For 15 crystals of the NiAs type, the lattice parameter c and mean nearest-neighbour distance were calculated with PBEsol using Quantum ESPRESSO 7.5. The results are given in the table.

| crystal | c (Å) | mean nearest-neighbour distance (Å) |
|---|---|---|
| CrAs | 5.54 | 2.490 |
| CuPt | 8.53 | 2.638 |
| BAs | 5.42 | 2.306 |
| BN | 4.01 | 1.749 |
| FeSi | 6.96 | 2.335 |
| BaS | 7.70 | 3.180 |
| LaP | 7.34 | 3.023 |
| FeO | 5.43 | 2.126 |
| NaSb | 5.49 | 2.926 |
| BP | 5.05 | 2.162 |
| AgAs | 5.49 | 2.710 |
| RhSn | 5.69 | 2.669 |
| SnS | 7.31 | 2.885 |
| PdS | 5.66 | 2.510 |
| ZnAu | 5.38 | 2.637 |

A larger lattice parameter c is mostly accompanied by a larger mean nearest-neighbour distance in this table. FeSi and NaSb do not follow this trend. FeSi has the larger lattice parameter c (6.96 Å against 5.49 Å), but its mean nearest-neighbour distance is smaller (2.335 Å against 2.926 Å). With 3.180 Å, the mean nearest-neighbour distance of BaS is the largest in the set. With 1.749 Å, that of BN is the smallest.